Crystals that contain bismuth compared by maximum zone-centre phonon frequency without LO shift, minimum optical phonon frequency and effective electron mass

For 6 crystals that contain bismuth, we calculated the maximum zone-centre phonon frequency without LO shift, minimum optical phonon frequency and effective electron mass with r2SCAN, using GPAW, and collect the results here.

| crystal | max. phonon at Γ, no LO shift (cm⁻¹) | min. optical phonon at Γ (cm⁻¹) | electron mass (mₑ) |
|---|---|---|---|
| TlBiS2 (R-3m) | 242 | 39.42 | 0.2 |
| K3Bi (Fm-3m) | 117 | 59.13 | 0.1 |
| YNiBi (half-Heusler) | 181 | 148.40 | 0.7 |
| Li3Bi (Fm-3m) | 314 | 155.42 | 0.3 |
| ZrCoBi (half-Heusler) | 219 | 177.16 | 1.6 |
| TiCoBi (half-Heusler) | 242 | 206.38 | 2.0 |

As the effective electron mass rises, the minimum optical phonon frequency mostly rises too, though not in every case. Compare TlBiS2 and K3Bi: TlBiS2 has the larger effective electron mass, 0.2 mₑ against 0.1 mₑ, yet its minimum optical phonon frequency of 39.42 cm⁻¹ is lower than the 59.13 cm⁻¹ found for K3Bi. Of all entries, TiCoBi has the largest effective electron mass, at 2.0 mₑ, and K3Bi the smallest, at 0.1 mₑ.